Crystals that contain barium: mean nearest-neighbour distance and band gap

Calculations with PBE+D3, run in VASP 6.6.1, supplied the mean nearest-neighbour distance and band gap of the 6 crystals that contain barium collected in the table below.

| crystal | structure | mean nearest-neighbour distance (Å) | band gap (eV) |
|---|---|---|---|
| BaS | rock salt | 3.19 | 2.2 |
| Cs2BaPbCl6 | P4/mmm | 3.11 | 2.8 |
| BaSnO2 | P4mm | 2.35 | 0.9 |
| Ba2SnPbO6 | P4/mmm | 2.28 | 0.0 |
| BaSnO3 | cubic perovskite | 2.25 | 0.6 |
| BaLa2Cu2O6 | I4/mmm | 2.14 | 0.0 |

As a rule, crystals with a larger band gap here also have a larger mean nearest-neighbour distance, though the pattern is not without exceptions. Not every crystal follows suit. Although Cs2BaPbCl6 exceeds BaS in band gap, with 2.8 eV against 2.2 eV, its mean nearest-neighbour distance of 3.11 Å is smaller than that of BaS, which is 3.19 Å. The mean nearest-neighbour distance spans a range from 2.14 Å for BaLa2Cu2O6 up to 3.19 Å for BaS.